## Lattice parameter c, band gap and mean nearest-neighbour distance across crystals of space group R-3m, computed values

For 11 crystals of space group R-3m we computed the lattice parameter c, band gap and mean nearest-neighbour distance with PBE+U in VASP, and the results are collected in the table. The mean atomic mass is included for reference and is simply worked out from the formula of each crystal.

```json
[
  {"crystal": "NaLaO2", "c (Å)": 16.86, "band gap (eV)": 3.92, "mean nearest-neighbour distance (Å)": 2.50, "mean atomic mass (u)": 48.5},
  {"crystal": "NaYO2", "c (Å)": 16.73, "band gap (eV)": 4.27, "mean nearest-neighbour distance (Å)": 2.36, "mean atomic mass (u)": 36.0},
  {"crystal": "NaLuO2", "c (Å)": 16.71, "band gap (eV)": 3.57, "mean nearest-neighbour distance (Å)": 2.33, "mean atomic mass (u)": 57.5},
  {"crystal": "NaScO2", "c (Å)": 16.42, "band gap (eV)": 3.99, "mean nearest-neighbour distance (Å)": 2.22, "mean atomic mass (u)": 25.0},
  {"crystal": "MnCoO2", "c (Å)": 15.19, "band gap (eV)": 0.00, "mean nearest-neighbour distance (Å)": 2.18, "mean atomic mass (u)": 36.5},
  {"crystal": "NaCrO2", "c (Å)": 16.09, "band gap (eV)": 2.92, "mean nearest-neighbour distance (Å)": 2.14, "mean atomic mass (u)": 26.7},
  {"crystal": "CoNiO2", "c (Å)": 14.62, "band gap (eV)": 2.84, "mean nearest-neighbour distance (Å)": 2.11, "mean atomic mass (u)": 37.4},
  {"crystal": "ZnGeN2", "c (Å)": 15.07, "band gap (eV)": 0.83, "mean nearest-neighbour distance (Å)": 2.10, "mean atomic mass (u)": 41.5},
  {"crystal": "CoAgO2", "c (Å)": 18.48, "band gap (eV)": 1.55, "mean nearest-neighbour distance (Å)": 1.98, "mean atomic mass (u)": 49.7},
  {"crystal": "CoPtO2", "c (Å)": 17.90, "band gap (eV)": 0.00, "mean nearest-neighbour distance (Å)": 1.94, "mean atomic mass (u)": 71.5},
  {"crystal": "V2O5", "c (Å)": 12.53, "band gap (eV)": 2.26, "mean nearest-neighbour distance (Å)": 1.69, "mean atomic mass (u)": 26.0}
]
```

A larger band gap is usually found in the crystals with a larger mean nearest-neighbour distance, although not in every case. Compare MnCoO2 with V2O5. Although MnCoO2 has a larger mean nearest-neighbour distance (2.18 Å versus 1.69 Å), its band gap is smaller (0.00 eV versus 2.26 eV). In NaScO2 2.22 Å, NaYO2 2.36 Å, NaLaO2 2.50 Å a single element steps down its group while the rest stays the same. The mean nearest-neighbour distance rises steadily along this series.